The table below lists the change in volume per atom and distance to the site's neighbours of 14 point defects in crystals that contain indium, all calculated with PBE in GPAW.

<table>
<tr><th>crystal</th><th>crystal structure</th><th>defect</th><th>change in volume (%)</th><th>mean distance to neighbours (Å)</th></tr>
<tr><td>In5As2P3</td><td>Imm2</td><td>10% Zn</td><td>-2.61</td><td>2.46</td></tr>
<tr><td>Ga3InAs4</td><td>P-43m</td><td>25% Si</td><td>-1.25</td><td>2.49</td></tr>
<tr><td>AlIn3O6</td><td>R3</td><td>8.33% Ge</td><td>-0.78</td><td>2.00</td></tr>
<tr><td>AlInAs2</td><td>P-4m2</td><td>25% Si</td><td>-0.44</td><td>2.56</td></tr>
<tr><td>GaInS3</td><td>R32</td><td>Si-doped, cell of 30 atoms</td><td>0.27</td><td>2.40</td></tr>
<tr><td>GaInAs2</td><td>R3m</td><td>14.3% Sn, +0.8% biaxial strain in the (0001) plane</td><td>0.61</td><td>2.67</td></tr>
<tr><td>Al3InN4</td><td>P3m1</td><td>12.5% C</td><td>0.92</td><td>2.13</td></tr>
<tr><td>LaInPtSi2</td><td>Pmm2</td><td>12.5% Ge</td><td>0.94</td><td>2.69</td></tr>
<tr><td>GaInBiAs</td><td>Pmm2</td><td>25% Sn</td><td>1.51</td><td>2.85</td></tr>
<tr><td>GaIn3As4</td><td>P-43m</td><td>Pb-doped, cell of 32 atoms</td><td>2.63</td><td>2.81</td></tr>
<tr><td>LiIn2Cu3</td><td>P-3m1</td><td>16.7% Ag</td><td>3.40</td><td>2.78</td></tr>
<tr><td>AlGa2InSb4</td><td>Pm</td><td>25% Te</td><td>4.71</td><td>2.85</td></tr>
<tr><td>InCuSe2</td><td>I-42d</td><td>12.5% Pb</td><td>4.99</td><td>2.92</td></tr>
<tr><td>InN</td><td>zinc blende</td><td>25% S</td><td>15.59</td><td>2.57</td></tr>
</table>

Of the crystals listed, InN with 25% S has the largest change in volume per atom (15.59 %) and In5As2P3 with 10% Zn the smallest (-2.61 %). The change in volume per atom and the distance to the site's neighbours tend to rise together: a larger change in volume per atom mostly goes with a larger distance to the site's neighbours. One case running against this is InN with 25% S, whose change in volume per atom (15.59 %) exceeds that of GaInBiAs with 25% Sn (1.51 %) while its distance to the site's neighbours (2.57 Å) is smaller than that of GaInBiAs with 25% Sn (2.85 Å).